Point defects in crystals that contain fluorine and their gap between filled and empty levels and maximum shift of a host atom

Below, 10 point defects in crystals that contain fluorine are compared by their gap between filled and empty levels and maximum shift of a host atom. Every entry is a calculated result, obtained with PBEsol in VASP.

| crystal | crystal structure | defect | gap between filled and empty levels (eV) | max. shift of a host atom (Å) |
|---|---|---|---|---|
| Mg3ZnF8 | Cmmm | Zn-on-Mg antisite (site 1 of 2), cell of 24 atoms | 4.924 | 0.045 |
| AlF3 | R-3c | H interstitial, cell of 33 atoms | 3.528 | 0.080 |
| MgF2 | P4_2/mnm | F interstitial, −2.4% biaxial strain in the (001) plane, cell of 25 atoms | 1.202 | 0.908 |
| CdSnF6 | R-3 | Sn vacancy, +1.2% biaxial strain in the (0001) plane, cell of 31 atoms | 1.005 | 2.036 |
| Li2MnF4 | Cmmm | Mn-on-Li antisite, cell of 28 atoms | 0.731 | 0.297 |
| KMgF3 | cubic perovskite | Li interstitial, cell of 41 atoms | 0.000 | 0.366 |
| Mg3CdF8 | P2/m | Mg vacancy (site 2 of 2), cell of 23 atoms | 0.000 | 0.355 |
| NaF | rock salt | Na vacancy, cell of 31 atoms | 0.000 | 0.126 |
| CoF2 | P4_2/mnm | F interstitial, cell of 25 atoms | 0.000 | 0.469 |
| MgFeF4 | Cmmm | Fe vacancy, cell of 23 atoms | 0.000 | 0.201 |

There is no discernible relation between the maximum shift of a host atom and the gap between filled and empty levels in these data.